**Computed distance to the site's neighbours and change in volume per atom of point defects in crystals that contain sulfur**

Using ABINIT with PBEsol, we computed the distance to the site's neighbours and change in volume per atom of 8 point defects in crystals that contain sulfur. The results are listed in the table.

```
crystal      crystal structure                                            defect  mean distance to neighbours (Å)  change in volume (%)
PdSeS                   P2_1/c                                            25% Ir                             2.36                −7.481
Cd2Hg4Te3S3               P3m1                                            25% Ga                             2.52                −1.685
KMo3S3                  P6_3/m                         W-doped, cell of 28 atoms                             2.61                 0.014
ScS                       Immm  25% Zr, −0.75% biaxial strain in the (110) plane                             2.58                 0.218
BaAg2S2                   C2/m   25% As, −3% biaxial strain in the (10-10) plane                             2.58                 1.705
Cd3HgSeS3                 P3m1                                          16.7% In                             2.66                 2.148
PtS                   P4_2/mmc                        Sb-doped, cell of 32 atoms                             2.60                 2.275
ZnS                     P6_3mc                                            25% Sb                             2.77                 9.200
```

Of all the crystals in the table, ZnS with 25% Sb had the largest distance to the site's neighbours (2.77 Å), and PdSeS with 25% Ir had the smallest distance to the site's neighbours (2.36 Å). When the crystals were compared, those with a larger distance to the site's neighbours mostly also had a larger change in volume per atom. An exception to this was W-doped KMo3S3: its distance to the site's neighbours (2.61 Å) was larger than that of BaAg2S2 with 25% As (2.58 Å), but its change in volume per atom (0.014 %) was smaller than that of BaAg2S2 with 25% As (1.705 %).